Formation energy and density of states near the Fermi level of crystals of space group Cmcm that contain platinum

This table holds calculated values of formation energy and density of states near the Fermi level for 8 crystals of space group Cmcm that contain platinum. The calculations used PBEsol and were run in VASP.

| crystal | formation energy (eV/atom) | DOS within 0.2 eV of the Fermi level (states/eV per atom) |
|---|---|---|
| ZrPt | -1.102 | 0.44 |
| ScZnPt | -0.929 | 0.49 |
| SrIn2Pt | -0.692 | 0.42 |
| Zn2PdPt | -0.571 | 0.19 |
| AlPtRu | -0.455 | 0.86 |
| Pt2W | -0.365 | 0.42 |
| Fe2CoPt | -0.041 | 0.80 |
| PtB | 0.060 | 0.33 |

Across the table, the density of states near the Fermi level and the formation energy vary without a clear connection. AlPtRu reaches the highest density of states near the Fermi level in the table (0.86 states/eV per atom), while Zn2PdPt has the lowest (0.19 states/eV per atom).